Density and Debye temperature across crystals that contain lead

For 10 crystals that contain lead, the density and Debye temperature were calculated with PBEsol, using VASP. The results are collected in the table that follows.

| crystal | structure | density (g/cm³) | elastic Debye temperature (K) |
|---|---|---|---|
| SrPbO2 | P4/mmm | 7.9 | 320.5 |
| GePbSe2 | P4/mmm | 7.2 | 252.0 |
| CdPbF4 | P4/mmm | 7.3 | 251.2 |
| SnPb3Se4 | Cmmm | 7.9 | 213.9 |
| Ni3Pb2Se2 | R-3m | 9.7 | 213.3 |
| Pb2SeS | Pmn2_1 | 8.0 | 212.7 |
| Pb4Se3S | Pm-3m | 8.2 | 209.2 |
| Pb3TeSeS | P3m1 | 8.2 | 204.2 |
| Pb2TeSe | P4/mmm | 8.3 | 192.7 |
| NaPb3 | P4/mmm | 9.4 | 105.7 |

As a rule, though not without exceptions, the Debye temperature falls as the density rises. One departure from the rule concerns Ni3Pb2Se2 and Pb3TeSeS. Although Ni3Pb2Se2 has the higher density (9.7 g/cm³, compared with 8.2 g/cm³), its Debye temperature of 213.3 K is higher than the 204.2 K of Pb3TeSeS.